Band gaps for a set of crystals of space group Cm

This table lists the band gaps of 10 crystals of space group Cm, which I calculated with r2SCAN+rVV10 in VASP 6.6.1. The geometries were relaxed with PBEsol in a separate step before I ran these calculations. Note on the mean atomic mass: it is derived from the formula, not from the calculations.

```
crystal       band gap (eV)  mean atomic mass (u)
Sc2AlGa3P3N3           1.67                  38.4
Tl5BiSb4               0.00                 171.8
Al2In4PN5              0.00                  51.2
Si7Sn5                 0.39                  65.8
InAlN2                 1.62                  42.5
GdAl2GaO6              3.64                  37.7
Ga5BiSb4               0.00                 104.5
NiPdPt6Si8             0.00                  97.5
Cd4Te3Se               0.93                 113.9
Ta2W3CN4               0.00                  98.1
```

The mean atomic mass hardly differs between Sc2AlGa3P3N3 and GdAl2GaO6, at 38.4 u and 37.7 u, yet the band gap is 1.67 eV for Sc2AlGa3P3N3 and 3.64 eV for GdAl2GaO6. I see a tendency for crystals with a higher mean atomic mass to have a smaller band gap, with some exceptions. Against this tendency, the band gap of Cd4Te3Se (0.93 eV) is larger than that of Al2In4PN5 (0.00 eV), although Cd4Te3Se has a higher mean atomic mass (113.9 u against 51.2 u). The 4 crystals that contain aluminium have a mean band gap of 1.73 eV, the others one of 0.22 eV.